For 7 crystals that contain zinc, formation energy, Fermi velocity and density of states near the Fermi level were computed at the PBEsol level using GPAW and are summarized in the table. The mean atomic mass is not a calculated quantity. It follows directly from the chemical formula.

```
crystal	formation energy (eV/atom)	mean Fermi velocity (×10⁵ m/s)	DOS within 0.2 eV of the Fermi level (states/eV per atom)	mean atomic mass (u)
TiTaZnPt (P4mm)	-0.3192	3.536	0.960	122.3
ZnHgAs (half-Heusler)	0.2124	7.335	0.569	113.6
TiZn2Co (Heusler)	-0.1577	3.575	0.552	59.4
ZnInGe (half-Heusler)	0.1903	9.330	0.511	84.3
ZnPtP2 (R3m)	-0.1038	6.580	0.443	80.6
ZrZn2In (P4/mmm)	-0.3428	6.138	0.340	84.2
Zn2AsI (R-3m)	-0.1735	6.720	0.250	83.1
```

Crystals with a higher formation energy tend to have a higher Fermi velocity. Compared with ZrZn2In, TiTaZnPt has a higher formation energy (-0.3192 eV/atom against -0.3428 eV/atom), while its Fermi velocity is lower (3.536 ×10⁵ m/s against 6.138 ×10⁵ m/s). ZnHgAs has the highest formation energy in the table (0.2124 eV/atom), and ZrZn2In has the lowest formation energy (-0.3428 eV/atom).